## Computed defect formation energy and maximum shift of a host atom of selected hydrogen interstitials

This brief collects calculated values of defect formation energy and maximum shift of a host atom for 14 hydrogen interstitials. All calculations were done with LDA in the unnamed plane-wave code.

```
crystal       crystal structure                            defect  defect formation energy (eV)  max. shift of a host atom (Å)
Ga5AsP2N2                   R3m  H interstitial, cell of 41 atoms                         -0.02                          0.748
Ba4ICl7                      Pm  H interstitial, cell of 25 atoms                          2.10                          0.129
NaFeAs                   P4/nmm  H interstitial, cell of 25 atoms                          0.15                          0.187
SiSn                         Cm  H interstitial, cell of 33 atoms                          0.71                          0.523
Fe2Co3Ni3                 P-4m2  H interstitial, cell of 33 atoms                         -0.20                          0.060
Si11Sn                       R3  H interstitial, cell of 25 atoms                          1.15                          0.402
BP                     wurtzite  H interstitial, cell of 73 atoms                          2.31                          0.153
TaC                     WC type  H interstitial, cell of 37 atoms                         -0.46                          0.045
MnRhP4                     P2/m  H interstitial, cell of 25 atoms                          0.29                          0.104
Al2Ga3BSb5As                 Cm  H interstitial, cell of 25 atoms                          0.12                          0.553
Zr2NbMoN4                  Pmm2  H interstitial, cell of 33 atoms                          0.51                          0.056
Cu3Au3Sn2                  Amm2  H interstitial, cell of 33 atoms                          0.49                          0.539
Ti2NbVO8                     Cm  H interstitial, cell of 37 atoms                          0.25                          0.498
Co                          fcc  H interstitial, cell of 28 atoms                         -0.25                          0.038
```

In this table, the defect formation energy and the maximum shift of a host atom show no clear relation to each other. Among these crystals, the H interstitial in BP has the highest defect formation energy (2.31 eV) and the H interstitial in TaC the lowest (-0.46 eV).